**Minimum optical phonon frequency, formation energy, Debye temperature and Young's modulus for a set of crystals of space group Pmm2 that contain silicon**

The table below lists the calculated minimum optical phonon frequency, formation energy, Debye temperature and Young's modulus of 10 crystals of space group Pmm2 that contain silicon. All values were obtained with SevenNet-l3i5 in SevenNet.

| crystal | min. optical phonon at Γ (cm⁻¹) | formation energy (eV/atom) | elastic Debye temperature (K) | Young's modulus (GPa) |
|---|---|---|---|---|
| HfTiW2Si4 | 43.1 | −0.31 | 302.81 | 129.1 |
| CoNiSiGe | 53.5 | −0.31 | 362.43 | 125.6 |
| ZrTiW2Si4 | 56.5 | −0.32 | 317.28 | 123.6 |
| TiTaW2Si4 | 66.3 | −0.29 | 315.97 | 143.5 |
| Ti2TaWSi4 | 66.5 | −0.41 | 381.26 | 165.4 |
| Co6Si5Ge | 67.1 | −0.42 | 444.26 | 165.2 |
| TiNbW2Si4 | 69.9 | −0.32 | 344.17 | 148.4 |
| Ti2WMoSi4 | 71.9 | −0.39 | 402.09 | 159.6 |
| HfTi2WSi4 | 81.9 | −0.43 | 383.64 | 163.8 |
| Ti2VWSi4 | 82.2 | −0.41 | 426.26 | 163.9 |

The highest minimum optical phonon frequency in the table belongs to Ti2VWSi4, at 82.2 cm⁻¹, and the lowest to HfTiW2Si4, at 43.1 cm⁻¹. There is a general tendency for the minimum optical phonon frequency to be higher in crystals whose Debye temperature is higher. Not every pair follows the rule. For Co6Si5Ge the Debye temperature is 444.26 K and for HfTi2WSi4 it is 383.64 K, yet the minimum optical phonon frequency of Co6Si5Ge (67.1 cm⁻¹) is lower than that of HfTi2WSi4 (81.9 cm⁻¹).